### Calculated density of states near the Fermi level and lattice parameter a for crystals of space group F-43m

The 11 crystals of space group F-43m in the table below are compared by their density of states near the Fermi level and lattice parameter a. Every entry is a calculated value, obtained with AM05 as implemented in VASP.

| crystal | DOS within 0.2 eV of the Fermi level (states/eV per atom) | a (Å) |
|---|---|---|
| ZrGaIr4 | 1.0 | 7.282 |
| Zn4GaRe | 0.6 | 6.912 |
| MnInNiSn | 0.5 | 6.512 |
| AlNiAgPt | 0.5 | 6.063 |
| MnNiAgGe | 0.5 | 6.042 |
| MnCoAgGe | 0.8 | 5.989 |
| Fe2CoSn | 0.7 | 5.881 |
| CoNi2Pd | 1.5 | 5.715 |
| GaFe2Co | 0.8 | 5.630 |
| Fe2CoGe | 0.5 | 5.621 |
| Fe2CoSi | 0.4 | 5.523 |

The spread in density of states near the Fermi level is bounded by Fe2CoSi, at 0.4 states/eV per atom, and CoNi2Pd, at 1.5 states/eV per atom. No consistent connection between lattice parameter a and density of states near the Fermi level can be read from these values.